Mean nearest-neighbour distance and formation energy calculated for crystals of space group R3

Calculated values of the mean nearest-neighbour distance and formation energy are reported for 14 crystals of space group R3. All calculations were performed with UPET 0.3.1 at the PET-MAD-S 1.6 level.

| crystal | mean nearest-neighbour distance (Å) | formation energy (eV/atom) |
|---|---|---|
| Ge3Sn3N8 | 1.8899 | 0.11 |
| AlGa2N3 | 1.9129 | −1.00 |
| Ga2InN3 | 1.9767 | −0.44 |
| Si12GeC3 | 1.9885 | 0.40 |
| Sr2Al3Ge3PbH3 | 2.1132 | −0.34 |
| Si12Ge3C | 2.2312 | 0.30 |
| Si7Sn | 2.3743 | 0.25 |
| Li2WGeSe6 | 2.4681 | −0.54 |
| Mg3SeS2 | 2.4710 | −1.61 |
| Al3Pd4Si | 2.5377 | −0.84 |
| Ru4GeSn3 | 2.5550 | −0.05 |
| Pd4Sb4TeSe3 | 2.6587 | −0.41 |
| Pd4Sb4Te3Se | 2.6993 | −0.38 |
| Pd4Bi4Te3Se | 2.7516 | −0.37 |

The mean nearest-neighbour distances range from 1.8899 Å for Ge3Sn3N8 to 2.7516 Å for Pd4Bi4Te3Se. For the crystals considered here, formation energy and mean nearest-neighbour distance vary largely independently of each other.